### Calculated Poisson's ratio, elastic constant C44 and volume per atom of crystals of three elements

VASP calculations at the r2SCAN+rVV10 level were carried out for 12 crystals of three elements, and the resulting Poisson's ratio, elastic constant C44 and volume per atom are tabulated below.

```
crystal         structure  Poisson's ratio  C44 (GPa)  volume per atom (Å³)
HgCdTe2            P4/mmm           0.3229      18.29                  27.8
In4AsP3             P-43m           0.2919      43.99                  26.1
La3InO              Pm-3m           0.2590      39.36                  26.0
Mg2SeS              P-4m2           0.3488      28.53                  24.1
HfSeS                 R3m           0.2720       6.99                  23.6
MoSeS               P-3m1           0.2583       8.61                  19.4
AlRu2Mo           Heusler           0.3347     124.27                  14.0
HfRh3B              Pm-3m           0.3018      96.00                  13.7
ZrGeN2               R-3m           0.2472      78.40                  12.9
KNbO3    cubic perovskite           0.2371     102.35                  12.7
KMgF3    cubic perovskite           0.2295      52.90                  12.4
BPO4                  I-4           0.1261      73.60                  10.3
```

Crystals with a higher Poisson's ratio tend to have a larger volume per atom as well. An exception is formed by AlRu2Mo and La3InO: the Poisson's ratio of AlRu2Mo (0.3347) is higher than that of La3InO (0.2590), yet its volume per atom (14.0 Å³) is smaller than that of La3InO (26.0 Å³). A further exception is given by Mg2SeS and HgCdTe2. The Poisson's ratio of Mg2SeS (0.3488) is higher than that of HgCdTe2 (0.3229), yet the volume per atom of Mg2SeS (24.1 Å³) is smaller than that of HgCdTe2 (27.8 Å³). The Poisson's ratio ranges from 0.1261 for BPO4 to 0.3488 for Mg2SeS. The mean Poisson's ratio amounts to 0.2074 among the 3 crystals that contain oxygen and to 0.2897 among the rest.